Calculated with PBE in the unnamed plane-wave code: distance to the site's neighbours and maximum gap near the Fermi level for 9 point defects in crystals that contain aluminium.

| crystal | crystal structure | defect | mean distance to neighbours (Å) | max. gap near the Fermi level (eV) |
|---|---|---|---|---|
| Y2Al2GaInN6 | P1 | 25% Ti | 1.959 | 2.0 |
| ZnAl6SiN8 | Pm | C-doped, cell of 32 atoms | 1.979 | 2.3 |
| AlGaO3 | R32 | 4.17% N | 1.999 | 2.4 |
| Sc4AlInN6 | C2/m | Cd-doped, cell of 24 atoms | 2.335 | 1.1 |
| Al2GaP3 | Cm | 25% Zn | 2.379 | 1.6 |
| Al2AsP | P-4m2 | Ti-doped, cell of 32 atoms | 2.447 | 0.9 |
| AlGa3As2P2 | Cm | Cd-doped, cell of 32 atoms | 2.558 | 0.9 |
| Al2GaInAsP3 | Cm | Cd-doped, cell of 48 atoms | 2.563 | 1.0 |
| Al2SbAs | P3m1 | Te-doped, cell of 36 atoms | 2.785 | 0.2 |

The maximum gap near the Fermi level of AlGaO3 with 4.17% N, 2.4 eV, is the largest in the table. That of Te-doped Al2SbAs, 0.2 eV, is the smallest. Distance to the site's neighbours tends to be smaller where maximum gap near the Fermi level is larger.

AlGaO3 with 4.17% N and Y2Al2GaInN6 with 25% Ti go against this: AlGaO3 with 4.17% N has the larger maximum gap near the Fermi level (2.4 eV against 2.0 eV) but the larger distance to the site's neighbours (1.999 Å against 1.959 Å). Crystals that contain arsenic (4 of them) average 0.8 eV in maximum gap near the Fermi level. The others average 1.9 eV.